# A computational survey of minimum direct gaps in crystals of space group Amm2

I calculated the minimum direct gaps of 7 crystals of space group Amm2 with LDA in GPAW and list the results in the table below. The structures used here had been relaxed beforehand with r2SCAN+rVV10, a different method. Unlike the other columns, the mean atomic mass requires no calculation and is derived from the formula alone.

```
crystal     minimum direct gap (eV)  mean atomic mass (u)
SnPbSe2                         0.4                   121
SnPbSeS                         0.6                   109
Ge2SeS                          0.7                    64
Pb2SeS                          0.8                   131
GaB2PN2                         0.9                    25
Al2B4As3N3                      1.1                    30
Al2B4P3N3                       1.2                    19
```

Across the table, the minimum direct gap and the mean atomic mass broadly move in opposite directions. An exception is found for Pb2SeS and SnPbSeS: the minimum direct gap of Pb2SeS is larger (0.8 eV against 0.6 eV), yet its mean atomic mass is higher (131 u against 109 u). Al2B4P3N3 shows the largest minimum direct gap in the table, 1.2 eV, while SnPbSe2 shows the smallest, 0.4 eV. Averaged over the 4 crystals that contain selenium, the minimum direct gap is 0.6 eV. The remaining crystals average 1.1 eV.